# Minimum optical phonon frequency, mean nearest-neighbour distance and maximum zone-centre phonon frequency without LO shift, calculated for crystals that contain selenium

For each of 10 crystals that contain selenium, the table gives the minimum optical phonon frequency, mean nearest-neighbour distance and maximum zone-centre phonon frequency without LO shift as calculated with rVV10 in VASP 6.6.1.

| crystal | min. optical phonon at Γ (cm⁻¹) | mean nearest-neighbour distance (Å) | max. phonon at Γ, no LO shift (cm⁻¹) |
|---|---|---|---|
| HfSe2 (CdI2 type) | 82.8 | 2.707 | 206.1 |
| InSe (P6_3/mmc) | 18.2 | 2.705 | 211.0 |
| HfSe2 (P6_3/mmc) | 16.9 | 2.728 | 219.8 |
| GaSe (P6_3/mmc) | 11.6 | 2.499 | 287.1 |
| NbWSe4 (P-6m2) | 20.3 | 2.610 | 294.1 |
| TiSnSe2S2 (P3m1) | 25.0 | 2.589 | 316.7 |
| MoSe2 (R3m) | 157.2 | 2.574 | 326.4 |
| MoSe2 (P6_3/mmc) | 24.8 | 2.574 | 329.8 |
| Al2Cd2Se5 (P-3m1) | 33.1 | 2.540 | 428.4 |
| Ca2Al2Se5 (P-3m1) | 37.5 | 2.564 | 444.1 |

On the whole, the maximum zone-centre phonon frequency without LO shift falls as the mean nearest-neighbour distance rises. MoSe2 (P6_3/mmc) and GaSe run against this: MoSe2 (P6_3/mmc) has the larger mean nearest-neighbour distance (2.574 Å against 2.499 Å), yet its maximum zone-centre phonon frequency without LO shift is higher, 329.8 cm⁻¹ against 287.1 cm⁻¹. Of all the entries, HfSe2 (P6_3/mmc) has the largest mean nearest-neighbour distance, at 2.728 Å. The smallest mean nearest-neighbour distance, 2.499 Å, is found for GaSe.